This entry records surface energy and mean nearest-neighbour distance for 16 films with (11-20) faces. None of the values are measured: each comes from a PET-OMat-S calculation in UPET.

```
crystal,crystal structure,film,surface energy (J/m²),mean nearest-neighbour distance (Å)
GaAlN2(11-20),R3m,7.8 Å,2.0,1.8718
ScGaN2(11-20),P3m1,10.1 Å,1.3,1.9633
Al2PN(11-20),R3m,6.9 Å,0.5,1.9795
MnZnSO(11-20),P3m1,3.6 Å,0.4,2.0116
HgGeAsN(11-20),P3m1,7.7 Å,0.3,2.0678
TiTaC(11-20),P3m1,7.6 Å,2.8,2.0814
MnCuSe2(11-20),R-3m,3.7 Å,0.2,2.3181
GaAlP2(11-20),R3m,5.8 Å,0.9,2.3538
Mg2Zn2CdS5(11-20),R3m,7.9 Å,0.4,2.3567
NiCu(11-20),WC type,6.2 Å,2.1,2.4089
CoPd(11-20),R-3m,5.3 Å,1.7,2.4646
CoRh(11-20),R-3m,6.6 Å,2.3,2.5091
FeSb(11-20),NiAs type,4.0 Å,0.9,2.5445
FePd(11-20),R-3m,6.7 Å,1.7,2.5706
ZrS(11-20),WC type,6.9 Å,1.3,2.5780
SnPbTeS(11-20),R3m,8.8 Å,0.2,2.7715
```

Sorting by mean nearest-neighbour distance does not bring the surface energy into any recognisable order here.